Each row is one of 16 crystals that contain potassium. The columns give the mean nearest-neighbour distance and band gap. These were calculated in SIESTA with PBE.

```json
[
  {"crystal": "K2LiScCl6", "structure": "Fm-3m", "mean nearest-neighbour distance (Å)": 2.71, "band gap (eV)": 3.7},
  {"crystal": "KH", "structure": "rock salt", "mean nearest-neighbour distance (Å)": 2.85, "band gap (eV)": 3.4},
  {"crystal": "KLiTa2O6", "structure": "R3m", "mean nearest-neighbour distance (Å)": 2.03, "band gap (eV)": 2.6},
  {"crystal": "K2TaNbO6", "structure": "Fm-3m", "mean nearest-neighbour distance (Å)": 2.18, "band gap (eV)": 1.7},
  {"crystal": "KBiS2", "structure": "R-3m", "mean nearest-neighbour distance (Å)": 2.97, "band gap (eV)": 1.5},
  {"crystal": "KNiF3", "structure": "P4/mmm", "mean nearest-neighbour distance (Å)": 2.21, "band gap (eV)": 0.7},
  {"crystal": "KYSn2O6", "structure": "P4/mmm", "mean nearest-neighbour distance (Å)": 2.21, "band gap (eV)": 0.7},
  {"crystal": "K2GeBr6", "structure": "Fm-3m", "mean nearest-neighbour distance (Å)": 2.79, "band gap (eV)": 0.3},
  {"crystal": "K2HfMoO6", "structure": "P4/mmm", "mean nearest-neighbour distance (Å)": 2.15, "band gap (eV)": 0.0},
  {"crystal": "KYZn6P5", "structure": "I4mm", "mean nearest-neighbour distance (Å)": 2.58, "band gap (eV)": 0.0},
  {"crystal": "KLi6Sc", "structure": "R-3m", "mean nearest-neighbour distance (Å)": 3.00, "band gap (eV)": 0.0},
  {"crystal": "K2TlAuI6", "structure": "P4/mmm", "mean nearest-neighbour distance (Å)": 3.16, "band gap (eV)": 0.0},
  {"crystal": "Rb2KVF6", "structure": "Fm-3m", "mean nearest-neighbour distance (Å)": 2.26, "band gap (eV)": 0.0},
  {"crystal": "K2AuPCl6", "structure": "Fm-3m", "mean nearest-neighbour distance (Å)": 2.70, "band gap (eV)": 0.0},
  {"crystal": "KPdF3", "structure": "cubic perovskite", "mean nearest-neighbour distance (Å)": 2.32, "band gap (eV)": 0.0},
  {"crystal": "KLaCrO4", "structure": "I4mm", "mean nearest-neighbour distance (Å)": 2.10, "band gap (eV)": 0.0}
]
```

There is no clear link between the band gap and the mean nearest-neighbour distance here. The mean nearest-neighbour distance is largest for K2TlAuI6 (3.16 Å) and smallest for KLiTa2O6 (2.03 Å).